For 7 crystals with the wurtzite structure, the lattice parameter c, volume per atom, band gap and density were calculated with rSCAN, using VASP 6.6.1. The results are given in the following table.

| crystal | c (Å) | volume per atom (Å³) | band gap (eV) | density (g/cm³) |
|---|---|---|---|---|
| AlAs | 6.586 | 22.855 | 2.1 | 3.7 |
| BAs | 5.576 | 13.675 | 1.3 | 5.2 |
| InP | 6.836 | 25.680 | 1.1 | 4.7 |
| GaAs | 6.594 | 22.778 | 0.9 | 5.3 |
| SiGe | 6.466 | 21.411 | 0.7 | 3.9 |
| InSb | 7.618 | 35.286 | 0.0 | 5.6 |
| PdTe | 7.699 | 26.388 | 0.0 | 7.4 |

As a tendency, the crystals whose density is higher show a smaller band gap. BAs and SiGe do not follow the tendency. The density is 5.2 g/cm³ for BAs and 3.9 g/cm³ for SiGe, so higher for BAs, while the band gap of BAs (1.3 eV) is larger than that of SiGe (0.7 eV). The series BAs 5.2 g/cm³, AlAs 3.7 g/cm³, GaAs 5.3 g/cm³ replaces one element by the next heavier member of its group each time. The density does not change in one direction along it. The density ranges from 3.7 g/cm³ for AlAs to 7.4 g/cm³ for PdTe.